## Formation energy and volume per atom computed for a set of crystals of space group I4_1md

The table lists the formation energy and volume per atom of 11 crystals of space group I4_1md, calculated with PBE in Quantum ESPRESSO 7.5.

<table>
<tr><th>crystal</th><th>formation energy (eV/atom)</th><th>volume per atom (Å³)</th></tr>
<tr><td>Y2TeS2</td><td>-1.53</td><td>39.4</td></tr>
<tr><td>LaAlPb</td><td>-0.38</td><td>28.5</td></tr>
<tr><td>LaPtGe</td><td>-1.09</td><td>23.3</td></tr>
<tr><td>LaAlSi</td><td>-0.69</td><td>22.9</td></tr>
<tr><td>NbAs</td><td>-0.68</td><td>17.8</td></tr>
<tr><td>NbP</td><td>-1.04</td><td>16.0</td></tr>
<tr><td>HfNbO4</td><td>-2.95</td><td>12.4</td></tr>
<tr><td>GeSnO4</td><td>-1.53</td><td>11.2</td></tr>
<tr><td>NbN</td><td>-1.14</td><td>10.9</td></tr>
<tr><td>TiGeO4</td><td>-2.27</td><td>10.2</td></tr>
<tr><td>FeMoB2</td><td>-0.38</td><td>9.4</td></tr>
</table>

No clear relation between volume per atom and formation energy was seen in this table. For NbN -1.14 eV/atom, NbP -1.04 eV/atom, NbAs -0.68 eV/atom, in which one element moved down its group, the formation energy went up at every step.